Crystals of space group I4/mcm, calculated density, mean nearest-neighbour distance and maximum zone-centre phonon frequency without LO shift

The table lists the density, mean nearest-neighbour distance and maximum zone-centre phonon frequency without LO shift of 8 crystals of space group I4/mcm, calculated with PBEsol in VASP 6.6.1. The mean atomic mass given in the table derives from the formula alone.

```
crystal	mean atomic mass (u)	density (g/cm³)	mean nearest-neighbour distance (Å)	max. phonon at Γ, no LO shift (cm⁻¹)
Al5Ni	32.27	3.5	2.52	414.38
InP	72.90	6.0	2.72	287.47
Zr2Ga	84.06	7.1	2.80	235.81
InTlSe2	119.29	7.3	2.82	227.29
Zr2Fe	79.43	7.3	2.67	254.33
SrPbO3	68.56	7.7	2.25	623.11
Mn2B	40.23	7.9	2.11	635.91
Hf2Rh	153.30	13.5	2.75	223.09
```

Where the maximum zone-centre phonon frequency without LO shift is higher, the mean nearest-neighbour distance is mostly smaller. InP and Zr2Fe are one exception. InP has the higher maximum zone-centre phonon frequency without LO shift of the two, 287.47 cm⁻¹ compared with 254.33 cm⁻¹, while its mean nearest-neighbour distance, 2.72 Å, is larger than that of Zr2Fe, 2.67 Å. The mean nearest-neighbour distance ranges from 2.11 Å for Mn2B to 2.82 Å for InTlSe2.